The data set covers 12 crystals that contain gallium. For each of them the table gives the band gap, elastic constant C13 and Young's modulus, calculated with PBEsol in VASP.

| crystal | band gap (eV) | C13 (GPa) | Young's modulus (GPa) |
|---|---|---|---|
| Ga2InB2N5 (I-4m2) | 1.63 | 162.7 | 325.34 |
| Ga2CO (P3m1) | 0.00 | 79.9 | 159.27 |
| Ga3AsP2 (P3m1) | 1.19 | 37.3 | 123.60 |
| Ga4SbP3 (P6_3mc) | 0.49 | 31.7 | 112.48 |
| GaIn2Cu3O6 (P-3m1) | 0.40 | 110.8 | 110.16 |
| Ga2SbP (I-42d) | 0.79 | 47.5 | 101.76 |
| LuGaIn2 (P4/mmm) | 0.00 | 52.8 | 82.17 |
| Al3Ga2Sb4As (R3m) | 0.24 | 29.3 | 79.10 |
| GaIn4Sb2P3 (R3m) | 0.00 | 33.2 | 63.25 |
| AlGaHgS4 (I-4) | 1.79 | 34.2 | 58.20 |
| Na2GaH4ClO4 (P4/nmm) | 4.12 | 25.8 | 42.22 |
| Cs2LiGaH6 (P-3m1) | 1.48 | 1.5 | 35.87 |

As a rule, the elastic constant C13 is higher where the Young's modulus is higher, though not in every case. Ga4SbP3 has a higher Young's modulus than LuGaIn2 (112.48 GPa against 82.17 GPa), yet its elastic constant C13 is lower (31.7 GPa against 52.8 GPa). I see the same kind of exception for Ga3AsP2 and GaIn2Cu3O6. With 123.60 GPa, Ga3AsP2 has a higher Young's modulus than GaIn2Cu3O6 with 110.16 GPa, but its elastic constant C13 of 37.3 GPa is lower than the 110.8 GPa of GaIn2Cu3O6. In this table Ga2InB2N5 reaches the highest Young's modulus, 325.34 GPa, while Cs2LiGaH6 has the lowest Young's modulus, 35.87 GPa.